The table lists the density and volume per atom of 8 crystals with the rock-salt structure, as calculated with optB88-vdW in CP2K. The mean atomic mass column follows directly from the formula, not from the calculations.

\begin{tabular}{lrrr}
\hline
crystal & density (g/cm³) & mean atomic mass (u) & volume per atom (Å³) \\
\hline
LiF & 2.59 & 13.0 & 8.30 \\
NaF & 2.80 & 21.0 & 12.46 \\
KF & 2.55 & 29.0 & 18.90 \\
ScAs & 4.80 & 59.9 & 20.71 \\
BaO & 5.87 & 76.7 & 21.67 \\
TaB & 13.14 & 95.9 & 12.11 \\
TaN & 15.18 & 97.5 & 10.67 \\
LuBi & 10.49 & 192.0 & 30.39 \\
\hline
\end{tabular}

The density ranges from 2.55 g/cm³ for KF to 15.18 g/cm³ for TaN. Crystals with a higher mean atomic mass tend to have a higher density as well.

KF does not follow this tendency. Compared with LiF, it has the higher mean atomic mass (29.0 u against 13.0 u), but the lower density (2.55 g/cm³ against 2.59 g/cm³). Density is determined by two quantities: the mean atomic mass and the volume per atom. It is their quotient, which is converted from u/Å³ to g/cm³ by multiplication with 1.6605. The density does not change monotonically in the series LiF 2.59 g/cm³, NaF 2.80 g/cm³, KF 2.55 g/cm³, although only one element is replaced down its group.